The table lists the density and volume per atom of 6 crystals that contain nitrogen, calculated with WC in Quantum ESPRESSO 7.5. The mean atomic mass is simply worked out from the formula, not obtained from the calculations.

```
crystal          density (g/cm³)  volume per atom (Å³)  mean atomic mass (u)
P3N5 (Imm2)                 3.60                   9.4                    20
ScAlN2 (P4/mmm)             4.16                  10.0                    25
Ga2PN (Pmc2_1)              4.99                  15.3                    46
ScGaN2 (P4/mmm)             5.65                  10.5                    36
Zr3N4 (Fd-3m)               5.82                  13.4                    47
ScInN2 (P4/mmm)             6.51                  12.0                    47
```

On the whole, the mean atomic mass and the volume per atom rise together: where the mean atomic mass is higher, the volume per atom is mostly larger too. Compare ScInN2 with Ga2PN: the mean atomic mass is higher for ScInN2 (47 u) than for Ga2PN (46 u), while the volume per atom of ScInN2 (12.0 Å³) is smaller than that of Ga2PN (15.3 Å³). This is an exception to the tendency. The largest volume per atom belongs to Ga2PN, at 15.3 Å³. The smallest volume per atom belongs to P3N5, at 9.4 Å³.